### Values of minimum direct gap and lattice parameter a for crystals of space group P-4m2

This table lists the minimum direct gap and lattice parameter a of 12 crystals of space group P-4m2, calculated with vdW-DF-cx in SIESTA 5.4.2.

| crystal | minimum direct gap (eV) | a (Å) |
|---|---|---|
| ZrSnO4 | 1.6 | 3.61 |
| Si3Sn | 0.5 | 4.06 |
| Si7Ge | 0.7 | 3.90 |
| Si2GeSn | 0.2 | 4.12 |
| Si3Ge | 0.7 | 3.92 |
| HfSn3O8 | 1.0 | 3.60 |
| HfTi3O8 | 2.3 | 3.43 |
| RbTiCuN2 | 1.3 | 3.58 |
| Zr3HfO8 | 4.0 | 3.59 |
| GaIn5P6 | 0.6 | 4.15 |
| GaAlSb2 | 0.5 | 4.38 |
| ZrPCl | 0.7 | 4.46 |

The largest minimum direct gap in the table belongs to Zr3HfO8, at 4.0 eV, and the smallest minimum direct gap belongs to Si2GeSn, at 0.2 eV. On the whole, a larger lattice parameter a goes along with a smaller minimum direct gap in this table. ZrPCl doesn't follow this tendency: its lattice parameter a is larger than that of Si3Sn (4.46 Å against 4.06 Å), yet its minimum direct gap is larger (0.7 eV against 0.5 eV). Although the lattice parameter a of HfSn3O8 (3.60 Å) is close to that of Zr3HfO8 (3.59 Å), the minimum direct gap is quite different: 1.0 eV for HfSn3O8 and 4.0 eV for Zr3HfO8.